For 10 crystals of space group I-43d, the volume per atom, density and formation energy were calculated with PBEsol using GPAW, and the results are collected in the following table. No calculation is needed for the mean atomic mass, which is given by the formula.

```
crystal    mean atomic mass (u)  volume per atom (Å³)  density (g/cm³)  formation energy (eV/atom)
Si3N4                      20.0                   9.7            3.435                     -1.0911
In4Si3O12                  38.7                  12.3            5.235                     -2.0058
Ge3N4                      39.1                  11.4            5.691                     -0.0970
Si3Sb4O12                  40.2                  14.2            4.697                     -2.0338
Si3Bi4O12                  58.5                  14.3            6.774                     -2.0367
Sn3N4                      58.9                  14.6            6.714                      0.2101
Hf3P4                      94.2                  16.7            9.388                     -1.0967
Hf3As4                    119.3                  18.6           10.670                     -0.8493
Ba4Sb3                    130.7                  39.6            5.485                     -1.0358
Ba4Bi3                    168.0                  41.6            6.715                     -0.9544
```

On the whole, a higher mean atomic mass goes with a larger volume per atom in this table. Against this trend, Ge3N4 has a higher mean atomic mass than In4Si3O12 (39.1 u and 38.7 u), but a volume per atom that is smaller, 11.4 Å³ as opposed to 12.3 Å³. Ba4Bi3 has the largest volume per atom in the table, 41.6 Å³, and Si3N4 the smallest volume per atom, 9.7 Å³. The volume per atom increases steadily through Si3N4 9.7 Å³, Ge3N4 11.4 Å³, Sn3N4 14.6 Å³, where a single element descends its group. Taken on their own, the 4 crystals that contain silicon give a mean volume per atom of 12.6 Å³, against 23.8 Å³ for the rest.